### Distance to the site's neighbours and change in volume per atom for a set of point defects in crystals that contain silicon

All the values in the table below come from calculations, not measurements: r2SCAN in GPAW 26.7.0 was used to work out the distance to the site's neighbours and change in volume per atom of 10 point defects in crystals that contain silicon.

\begin{tabular}{lrrrr}
\hline
crystal & crystal structure & defect & mean distance to neighbours (Å) & change in volume (\%) \\
\hline
Ti3Co3Si2Ge & P-62m & 16.7\% Sb & 2.6480 & 2.7 \\
WMoSi4 & P2 & 8.33\% P & 2.6184 & 0.2 \\
MoSi2 & P6\_222 & 16.7\% P & 2.6149 & 0.5 \\
SiGe3 & P3m1 & Sb-doped, cell of 36 atoms & 2.6111 & 1.6 \\
SiGe2 & P3m1 & 12.5\% Sb & 2.5749 & 4.8 \\
Si5Ge7 & Cm & 6.67\% In & 2.5496 & 1.5 \\
CaSi2 & R-3m & Al-doped, cell of 24 atoms & 2.4699 & 1.8 \\
SrSi2 & P4\_132 & 12.5\% Ge & 2.4675 & 1.3 \\
Si7Ge & Cm & 3.57\% Al & 2.4282 & 0.8 \\
Si3Ge3N8 & Pm & O-doped, cell of 28 atoms & 1.8746 & 1.4 \\
\hline
\end{tabular}

Of the crystals in the table, SiGe2 with 12.5% Sb has the largest change in volume per atom, at 4.8 %, and WMoSi4 with 8.33% P has the smallest, at 0.2 %. There is no clear link between the distance to the site's neighbours and the change in volume per atom among these crystals. Two crystals can share nearly the same distance to the site's neighbours and still differ in change in volume per atom: Ti3Co3Si2Ge with 16.7% Sb has 2.6480 Å and 2.7 %, while WMoSi4 with 8.33% P has 2.6184 Å and 0.2 %. Averaged over the 6 crystals that contain germanium, the change in volume per atom is 2.1 %, compared with 1.0 % for the remaining crystals.